In this section we compare 7 point defects in crystals that contain rubidium. With SevenNet-0+D3(BJ) in SevenNet, we calculate their distance to the site's neighbours and change in volume per atom, which the table lists.

```
crystal,crystal structure,defect,mean distance to neighbours (Å),change in volume (%)
RbVF3,cubic perovskite,"Sn-doped, cell of 40 atoms",2.2941,5.147
Rb2S,antifluorite,12.5% I,3.6690,4.294
RbNiCl3,P6_3/mmc,"Li-doped, cell of 30 atoms",2.5273,0.330
RbBr,rock salt,"S-doped, cell of 32 atoms",3.2391,0.167
Rb2NaFeF6,Fm-3m,"K-doped, cell of 40 atoms",2.9832,-0.672
Rb2MnS2,Ibam,25% Ba,3.4819,-0.728
RbZn4As3,P4/mmm,"Si-doped, cell of 32 atoms",2.5377,-1.551
```

For this set of crystals, knowing the change in volume per atom tells us little about the distance to the site's neighbours. The largest distance to the site's neighbours we find is that of Rb2S with 12.5% I, 3.6690 Å, and the smallest distance to the site's neighbours is that of Sn-doped RbVF3, 2.2941 Å.